For 8 point defects in crystals that contain oxygen, the table gives the change in volume per atom and distance to the site's neighbours as calculated with PET-OMat-S in UPET 0.3.1.

| crystal | crystal structure | defect | change in volume (%) | mean distance to neighbours (Å) |
|---|---|---|---|---|
| HfVO4 | Cmmm | Ti-doped, cell of 24 atoms | -2.233 | 1.99 |
| ZnBeO2 | Pmn2_1 | 25% Ga, −2% biaxial strain in the (001) plane | 1.501 | 1.96 |
| MgRh2O4 | spinel | Cr-doped, cell of 28 atoms | -0.838 | 2.04 |
| Cu2GeO4 | I4_1/amd | Si-doped, cell of 28 atoms | -1.005 | 1.66 |
| TiNiO3 | R-3 | 25% Cu | 0.260 | 2.12 |
| HfSn3O8 | P2/m | 6.25% N | 0.806 | 2.13 |
| Ba2ZrO4 | I4/mmm | S-doped, cell of 35 atoms | 4.066 | 2.49 |
| NbBiO4 | Pnna | Cl-doped, cell of 48 atoms | 4.050 | 2.56 |

The change in volume per atom ranges from -2.233 % for Ti-doped HfVO4 to 4.066 % for S-doped Ba2ZrO4. In general, the change in volume per atom is larger for crystals whose distance to the site's neighbours is larger. Against this tendency, Cr-doped MgRh2O4 has a larger distance to the site's neighbours than ZnBeO2 with 25% Ga (2.04 Å and 1.96 Å) and still a smaller change in volume per atom (-0.838 % and 1.501 %). With almost equal distance to the site's neighbours (1.99 Å vs. 1.96 Å), Ti-doped HfVO4 and ZnBeO2 with 25% Ga still differ clearly in change in volume per atom (-2.233 % vs. 1.501 %).